**Computed values of minimum direct gap, formation energy and effective electron mass: crystals of space group R-3m**

Listed below are 16 crystals of space group R-3m with their minimum direct gap, formation energy and effective electron mass, as obtained from r2SCAN calculations in GPAW. Mean atomic masses are taken from the formulas, not from the calculations.

```
crystal,mean atomic mass (u),minimum direct gap (eV),formation energy (eV/atom),electron mass (mₑ)
B6P,13.7,2.74,-0.324,0.36
ScCuF4,30.7,1.13,-3.062,0.60
ScAgF4,38.1,2.98,-3.169,0.64
SrP2C,40.4,1.19,-0.185,0.32
TiSn3S8,55.0,0.92,-0.723,0.60
Rb2LiLuCl6,56.6,5.86,-2.399,1.06
CsNaCl2,56.7,5.29,-2.109,0.43
Sr3Ta2O8,57.9,4.88,-3.202,0.44
NaTaN2,58.0,2.22,-1.107,0.63
CuBiF4,58.1,1.07,-1.923,0.88
K4CdSb2,73.2,1.23,-0.560,0.25
LaTlS2,101.9,2.87,-1.763,1.09
CsPt2S3,103.2,1.49,-0.860,0.52
Cs4HgP2,113.5,1.32,-0.493,0.32
CsPt2Se3,126.7,1.24,-0.787,0.41
CsPt2Te3,151.0,0.84,-0.737,0.30
```

Across the table, the effective electron mass ranges from 0.25 mₑ for K4CdSb2 to 1.09 mₑ for LaTlS2. The table shows a tendency for the effective electron mass to be smaller in crystals whose formation energy is higher. An exception is LaTlS2: its formation energy is higher than that of Sr3Ta2O8 (-1.763 eV/atom against -3.202 eV/atom), but its effective electron mass is larger (1.09 mₑ against 0.44 mₑ). Along the series CsPt2S3 0.52 mₑ, CsPt2Se3 0.41 mₑ, CsPt2Te3 0.30 mₑ, the effective electron mass decreases at each step down the group. Among the 3 crystals that contain phosphorus, the effective electron mass averages 0.33 mₑ. The other crystals average 0.60 mₑ.